This table contains 9 point defects in crystals that contain magnesium. Their change in volume per atom, distance to the site's neighbours and maximum gap near the Fermi level were computed with PBE in VASP 6.6.1.

\begin{tabular}{lrrrrr}
\hline
crystal & crystal structure & defect & change in volume (\%) & mean distance to neighbours (Å) & max. gap near the Fermi level (eV) \\
\hline
Mg3ZnO4 & P4/mmm & Al-doped, cell of 32 atoms & 0.7 & 1.975 & 2.209 \\
MgZn2O3 & Cm & Li-doped, cell of 36 atoms & -0.8 & 2.011 & 1.793 \\
MgZnO2 & Cm & 12.5\% Al & 0.0 & 1.822 & 1.749 \\
MgCdS2 & R3m & As-doped, cell of 28 atoms & 1.1 & 2.609 & 1.302 \\
MgZnCd2Se4 & I-4 & Al-doped, cell of 32 atoms & 0.4 & 2.466 & 1.007 \\
MgCd2Se3 & P3m1 & I-doped, cell of 24 atoms & 4.1 & 3.051 & 0.903 \\
MgZn5O6 & P3m1 & N-doped, cell of 48 atoms & 0.4 & 2.014 & 0.675 \\
MgZn3Te4 & P-43m & 16.7\% Ga & 2.6 & 2.803 & 0.423 \\
Mg8SiGe3 & Pm-3m & Ca-doped, cell of 24 atoms & 2.7 & 2.853 & 0.275 \\
\hline
\end{tabular}

Crystals with a larger maximum gap near the Fermi level tend to have a smaller distance to the site's neighbours. One departure is seen for As-doped MgCdS2, whose maximum gap near the Fermi level of 1.302 eV is larger than the 0.675 eV of N-doped MgZn5O6, while its distance to the site's neighbours of 2.609 Å is larger than the 2.014 Å of N-doped MgZn5O6.

The maximum gap near the Fermi level ranges from 0.275 eV for Ca-doped Mg8SiGe3 to 2.209 eV for Al-doped Mg3ZnO4. Crystals that contain oxygen, 4 in number, average 1.607 eV in maximum gap near the Fermi level, while the remaining crystals average 0.782 eV.